# Point defects in crystals that contain silicon: maximum atomic spin moment and gap between filled and empty levels

The table lists the maximum atomic spin moment and gap between filled and empty levels of 9 point defects in crystals that contain silicon. All values were calculated with HSEsol in the unnamed code. PBE was used for the preceding structure relaxation.

```
crystal     crystal structure                                      defect  max. spin moment of an atom (μB)  gap between filled and empty levels (eV)
Ce2SiSnO8               I-4m2           Cu interstitial, cell of 37 atoms                               0.5                                     0.000
Si3GeO8                  Immm                  Fe-doped, cell of 36 atoms                               1.7                                     1.751
Mg2SiGeO6                  R3         Mg-on-Ge antisite, cell of 40 atoms                               0.2                                     0.227
SiO2                   P6_322                Si vacancy, cell of 35 atoms                               0.9                                     0.337
Si3Ge3N8                   Cc                  Sb-doped, cell of 28 atoms                               0.1                                     0.992
Ru2SiGe                  P2_1  close pair of Co dopants, cell of 32 atoms                               1.5                                     0.000
MgHfSi2O7                  C2                  Al-doped, cell of 33 atoms                               0.4                                     1.706
Si3Ge2SnN8                 Pm                  Al-doped, cell of 42 atoms                               0.2                                     0.000
SiGeSnN4                   Pm                   V-doped, cell of 28 atoms                               0.7                                     2.087
```

In this set, the gap between filled and empty levels does not follow the maximum atomic spin moment in any clear way.